Below are the density and volume per atom of 9 crystals that contain hydrogen. All values were calculated with PBE+D3 in SIESTA.

| crystal | density (g/cm³) | volume per atom (Å³) |
|---|---|---|
| MgH2O2 (P-3m1) | 2.46 | 7.9 |
| K2SrH2Br2 (P4/mmm) | 2.44 | 31.8 |
| Sr2H3NO6 (P-62m) | 3.53 | 11.3 |
| H4BrN (P-43m) | 2.59 | 10.4 |
| KMgH3 (cubic perovskite) | 1.70 | 13.0 |
| NaHO (Pbcm) | 2.32 | 9.5 |
| Li4HN (I4_1/a) | 1.26 | 9.4 |
| Li4PH (I4_1/a) | 1.21 | 13.6 |
| Ba2H3Se6N (P-62m) | 4.39 | 24.1 |

Ba2H3Se6N had the highest density, 4.39 g/cm³, and Li4PH the lowest, 1.21 g/cm³. In this set, the volume per atom did not follow the density in any recognisable pattern. Density is the mean atomic mass divided by the volume per atom. With mass in u and volume in Å³, multiplying by 1.6605 gives g/cm³.